Listed below are the estimated Vickers hardness and elastic constant C13 of 16 crystals of three elements, as calculated using PET-OMat-S and the UPET 0.3.1 code.

```
crystal   structure  estimated Vickers hardness (GPa)  C13 (GPa)
InB3P4        P-4m2                              10.1         85
SiSnC2         P3m1                              17.5         58
Al2InSb3       P3m1                               3.4         25
In6SbAs5       P3m1                               3.5         26
Ga3In4P7        R3m                               5.4         33
GaInN2         P3m1                              11.6         73
Si6SnC7       I-4m2                              24.1        115
SiGe4Sn        P3m1                               5.4         25
InBAs2        P-4m2                               5.2         57
GaAlSb2       P-4m2                               4.5         34
AlInP2         P3m1                               5.7         34
Al5GaN6          R3                              18.2         88
Ga2AsP        P-4m2                               6.4         46
AlBP2          P3m1                              11.3         41
GaIn5N6        P31m                               9.3         73
AlBAs2         P3m1                               9.2         35
```

The highest estimated Vickers hardness in the table is that of Si6SnC7, at 24.1 GPa, whereas Al2InSb3, at 3.4 GPa, has the lowest. In general, a higher elastic constant C13 is accompanied by a higher estimated Vickers hardness. Not all crystals follow this pattern. The elastic constant C13 is higher for InB3P4 (85 GPa) than for SiSnC2 (58 GPa), whereas the estimated Vickers hardness of InB3P4 (10.1 GPa) is lower than that of SiSnC2 (17.5 GPa). Although SiSnC2 and InBAs2 have nearly the same elastic constant C13 (58 GPa and 57 GPa), their estimated Vickers hardness differs markedly (17.5 GPa and 5.2 GPa). For the 3 crystals that contain silicon, the mean estimated Vickers hardness amounts to 15.7 GPa. The remaining crystals average 8.0 GPa.